## Calculated band gap, electron affinity and mean nearest-neighbour distance for films that contain aluminium

This table gives calculated values of the band gap, electron affinity and mean nearest-neighbour distance for 18 films that contain aluminium. All calculations were carried out with r2SCAN in VASP.

```
crystal             crystal structure    film  band gap (eV)  electron affinity (eV)  mean nearest-neighbour distance (Å)
Al2O3(001)                       C2/m  10.9 Å          3.580                    3.27                               1.7598
ScAlN2(11-20)                    P3m1   8.3 Å          2.518                    1.85                               1.9014
YAlO3(11-20)                     R-3c   8.0 Å          4.626                    2.09                               1.9270
Al3AsPN(11-20)                   P3m1   3.7 Å          2.083                    3.67                               2.0843
AlCuS2(110)                     I-42d   3.7 Å          3.075                    2.99                               2.2037
Al4GaAsP4(010)                     Cm   3.9 Å          2.485                    3.64                               2.2931
AlGa3InP5(11-20)                  R3m   3.9 Å          2.274                    3.63                               2.3031
Al3Ga2P5(010)                      Cm   7.7 Å          1.671                    4.20                               2.3277
ZnAlAsSe(11-20)                   R3m   4.0 Å          2.903                    3.13                               2.3782
Al3GaIn2As3P3(010)                 Cm   6.1 Å          0.839                    4.64                               2.3929
AlInSbP(11-20)                   P3m1   4.2 Å          1.992                    3.63                               2.4281
Al4GaSb2As3(11-20)                R3m   4.2 Å          1.992                    3.64                               2.4423
AlInAs2(11-20)                   P3m1  10.4 Å          1.534                    3.86                               2.4879
Al2InSbAs2(100)                  Imm2   8.4 Å          1.160                    4.00                               2.5067
Al2InBi2As(010)                    Cm   6.7 Å          0.246                    4.47                               2.5896
InAlSb2(11-20)                    R3m   4.5 Å          1.517                    3.70                               2.6727
Al2InSb3(100)                   I-4m2   8.9 Å          0.982                    3.98                               2.6946
AlIn2Sb3(010)                    Imm2  20.3 Å          0.954                    3.84                               2.7329
```

Of the crystals in the table, YAlO3(11-20) has the largest band gap (4.626 eV) and Al2InBi2As(010) the smallest band gap (0.246 eV). If the crystals are compared in pairs, the one with the larger band gap usually has the smaller electron affinity. Compare Al3Ga2P5(010) with AlIn2Sb3(010): Al3Ga2P5(010) has the larger band gap (1.671 eV against 0.954 eV) but the larger electron affinity (4.20 eV against 3.84 eV). The band gap hardly distinguishes ScAlN2(11-20) from Al4GaAsP4(010), with 2.518 eV against 2.485 eV. The electron affinity, by contrast, is 1.85 eV for ScAlN2(11-20) and 3.64 eV for Al4GaAsP4(010). For the 9 crystals that contain indium, the mean band gap comes to 1.278 eV. For all other crystals it is 2.770 eV.